This table contains calculated values of the minimum direct gaps for 12 crystals of space group R-3m. The calculations were made with PBEsol in VASP 6.6.1. Values of the mean atomic mass derive from the formula rather than from the calculations.

| crystal | minimum direct gap (eV) | mean atomic mass (u) |
|---|---|---|
| Sr2BIN2 | 2.96 | 56.8 |
| CoAgO2 | 0.42 | 49.7 |
| Cs2Cd2Br3Cl3 | 0.96 | 83.7 |
| Cu2O | 1.14 | 47.7 |
| SiC4 | 2.74 | 15.2 |
| Li4AsCl | 0.33 | 23.0 |
| Cs4GeSnCl12 | 2.33 | 63.8 |
| CaC2 | 3.80 | 21.4 |
| LaMgPO | 2.10 | 52.5 |
| LuSF | 3.02 | 75.3 |
| CsLaCl4 | 4.29 | 68.9 |
| Y4Ti3SnO14 | 3.03 | 38.3 |

Among the crystals listed, the minimum direct gap is largest for CsLaCl4 at 4.29 eV and smallest for Li4AsCl at 0.33 eV. For these crystals, the minimum direct gap shows no clear dependence on the mean atomic mass.